## Table of density and mean nearest-neighbour distance for crystals that contain hafnium

The density and mean nearest-neighbour distance in this table belong to 8 crystals that contain hafnium and result from calculations with PET-OMat-S in UPET 0.3.1. You do not need a calculation for the mean atomic mass, since the formula already gives it.

| crystal | mean atomic mass (u) | density (g/cm³) | mean nearest-neighbour distance (Å) |
|---|---|---|---|
| ZrHf2Ga (Pmm2) | 129 | 10.335 | 3.018 |
| Hf3Ge2 (P4/mbm) | 136 | 11.923 | 2.709 |
| HfTa3Si4 (Pm) | 104 | 10.969 | 2.538 |
| HfNbSiC (P4/mmm) | 78 | 8.557 | 2.447 |
| Hf3Al2W3C4 (P-3m1) | 99 | 12.033 | 2.293 |
| HfNiN2 (I4_1/amd) | 66 | 10.427 | 2.165 |
| HfSi4GeC6 (P3m1) | 36 | 5.157 | 1.926 |
| HfTiFe2H2 (Amm2) | 57 | 9.093 | 1.886 |

ZrHf2Ga has the largest mean nearest-neighbour distance in the table, 3.018 Å, and HfTiFe2H2 has the smallest, 1.886 Å. Sort the table by mean atomic mass, and the mean nearest-neighbour distance mostly increases along with it. Hf3Ge2 and ZrHf2Ga go against the tendency. The mean atomic mass of Hf3Ge2 is higher (136 u, compared with 129 u), and still its mean nearest-neighbour distance is smaller: 2.709 Å compared with 3.018 Å. Whether all of these crystals can be made is a question these calculations do not answer. Some exist only on paper.